All values below are calculated results, not measurements: mean nearest-neighbour distance and density of 20 crystals that contain tantalum, obtained with SevenNet-l3i5 using SevenNet.

\begin{tabular}{lrrr}
\hline
crystal & structure & mean nearest-neighbour distance (Å) & density (g/cm³) \\
\hline
SrLi2TaNbO7 & Cmmm & 2.054 & 5.47 \\
LaScTaNbO8 & P1 & 1.978 & 6.33 \\
BaSrYTaO6 & F-43m & 2.227 & 6.42 \\
TiTaO4 & Pmn2\_1 & 1.968 & 7.02 \\
Ti6TaWC8 & P2/m & 2.173 & 7.47 \\
SrCaTa2O6 & Imm2 & 2.131 & 7.49 \\
TiTaN2 & P3m1 & 1.974 & 8.41 \\
TiTaVC3 & Imm2 & 2.133 & 8.55 \\
HfTa2Si6 & C222 & 2.592 & 8.65 \\
TaRuPb2O6 & P4/mmm & 2.146 & 9.88 \\
TaGe2 & I4/mmm & 2.808 & 10.84 \\
TaP & WC type & 2.544 & 11.02 \\
HfTa2Nb3N6 & Amm2 & 2.199 & 11.35 \\
TaMo4 & Fmmm & 2.709 & 11.51 \\
TaNbN2 & Pmma & 2.225 & 11.53 \\
Ta3AlC2 & P6\_3/mmc & 2.311 & 12.24 \\
TaMoN & P4/nmm & 2.199 & 12.83 \\
Ta6Fe7 & R-3m & 2.565 & 13.43 \\
HfTa2C3 & C2/m & 2.242 & 13.71 \\
Ta2RuRe & Heusler & 2.766 & 16.54 \\
\hline
\end{tabular}

Sorting by mean nearest-neighbour distance roughly sorts by density as well, with a larger mean nearest-neighbour distance usually meaning a higher density. HfTa2Si6 goes against this: its mean nearest-neighbour distance is larger than that of TaMoN (2.592 Å against 2.199 Å), yet its density is lower (8.65 g/cm³ against 12.83 g/cm³). Mean nearest-neighbour distance ranges from 1.968 Å for TiTaO4 to 2.808 Å for TaGe2.